The table lists the density of states near the Fermi level and mean nearest-neighbour distance of 16 crystals that contain niobium. All values were calculated with RPBE in SIESTA.

| crystal | DOS within 0.2 eV of the Fermi level (states/eV per atom) | mean nearest-neighbour distance (Å) |
|---|---|---|
| NbAl (I4_1/amd) | 0.59 | 2.80 |
| NbIr3 (Cu3Au type) | 0.41 | 2.78 |
| NbMo7 (C2/m) | 0.58 | 2.76 |
| NbAlRu2 (Heusler) | 0.07 | 2.69 |
| NbAl2 (P6/mmm) | 0.63 | 2.68 |
| HfNbSi4 (F222) | 0.23 | 2.61 |
| NbCo3 (Cu3Au type) | 1.11 | 2.59 |
| ZrNb3Si4 (Pm) | 0.57 | 2.55 |
| ZrNbN2 (P4/mmm) | 0.45 | 2.27 |
| HfNbCN (R3m) | 0.35 | 2.26 |
| BaNbO3 (cubic perovskite) | 0.27 | 2.25 |
| NbMoN2 (P6_3/mmc) | 0.30 | 2.22 |
| Nb2VN3 (P-6m2) | 0.14 | 2.18 |
| NbO2 (P4_2/mnm) | 0.54 | 2.04 |
| NbO2 (I4_1/amd) | 0.27 | 2.03 |
| NbSiC2 (P-4m2) | 0.67 | 1.99 |

No clear trend links the density of states near the Fermi level to the mean nearest-neighbour distance here. Top of the range in density of states near the Fermi level: NbCo3, 1.11 states/eV per atom. Bottom: NbAlRu2, 0.07 states/eV per atom. HfNbSi4 and NbCo3 nearly match in mean nearest-neighbour distance (2.61 Å, 2.59 Å). In density of states near the Fermi level they are well apart (0.23 states/eV per atom, 1.11 states/eV per atom).